### Table of band gap and ionisation energy for sheets that contain tellurium

This table lists band gap and ionisation energy for 6 sheets that contain tellurium. All values were calculated with rev-vdW-DF2 in VASP. The crystal structures were relaxed with PBE+D3(BJ) before these calculations.

```
crystal           form  band gap (eV)  ionisation energy (eV)
WTeS          2 layers          0.939                   4.858
BiSbTe3       2 layers          0.445                   5.020
Ga5InTe6      2 layers          1.119                   5.082
CuTe2Cl       3 layers          0.588                   5.238
Bi2Te2Se      2 layers          0.464                   5.254
Bi2Te3    single layer          1.038                   5.542
```

No clear trend links band gap and ionisation energy in these data.